### The outward shift of the neighbours, maximum gap near the Fermi level and maximum atomic spin moment of some point defects in crystals that contain chromium

The table lists the outward shift of the neighbours, maximum gap near the Fermi level and maximum atomic spin moment of 13 point defects in crystals that contain chromium. All values were calculated with PBEsol in VASP 6.6.1.

\begin{tabular}{lrrrrr}
\hline
crystal & crystal structure & defect & mean outward shift of neighbours (Å) & max. gap near the Fermi level (eV) & max. spin moment of an atom (μB) \\
\hline
MnCr2O4 & I4\_1md & Mn-on-Cr antisite, cell of 28 atoms & 0.03 & 0.3 & 4.20 \\
CrAgS2 & R3m & S vacancy (6-fold site), cell of 27 atoms & -0.19 & 0.5 & 2.90 \\
CrCuS2 & R3m & S-on-Cu antisite, +3\% biaxial strain in the (0001) plane, cell of 28 atoms & 0.09 & 0.2 & 2.87 \\
CrGeTe3 & – & Te-on-Cr antisite, sheet, cell of 30 atoms & 0.27 & 0.4 & 2.86 \\
CrH12IN4Cl2 & C2/m & I-on-Cl antisite, cell of 40 atoms & 0.22 & 2.0 & 2.86 \\
CrBO3 & R-3c & Cr-on-B antisite, cell of 40 atoms & 0.20 & 0.5 & 2.86 \\
ZnCr2O4 & spinel & O vacancy, cell of 27 atoms & -0.12 & 0.7 & 2.85 \\
CrGaO3 & R3c & Ga-on-Cr antisite, cell of 40 atoms & 0.00 & 1.5 & 2.82 \\
MgCr2O4 & I4\_1/amd & O vacancy, cell of 27 atoms & -0.07 & 0.8 & 2.79 \\
NaCrO2 & R-3m & Na vacancy, cell of 27 atoms & 0.05 & 1.1 & 2.77 \\
CrCuSO & Pm & O vacancy (site 1 of 2), cell of 31 atoms & -0.15 & 0.5 & 2.70 \\
Cr2O3 & R-3c & Cr vacancy, cell of 39 atoms & 0.10 & 0.8 & 2.59 \\
Li3CrO4 & Pmn2\_1 & Li-on-Cr antisite, cell of 32 atoms & 0.20 & 0.5 & 0.54 \\
\hline
\end{tabular}

In the table, the outward shift of the neighbours ranges from -0.19 Å for the S vacancy in CrAgS2 to 0.27 Å for the Te-on-Cr antisite in CrGeTe3. So the Te-on-Cr antisite in CrGeTe3 has the largest outward shift of the neighbours and the S vacancy in CrAgS2 the smallest outward shift of the neighbours. The maximum atomic spin moment does not tell us much about the outward shift of the neighbours in this table. There is no clear pattern. For maximum atomic spin moment, the S vacancy in CrAgS2 and the Te-on-Cr antisite in CrGeTe3 are almost equal (2.90 μB and 2.86 μB). For outward shift of the neighbours, they are clearly apart (-0.19 Å and 0.27 Å).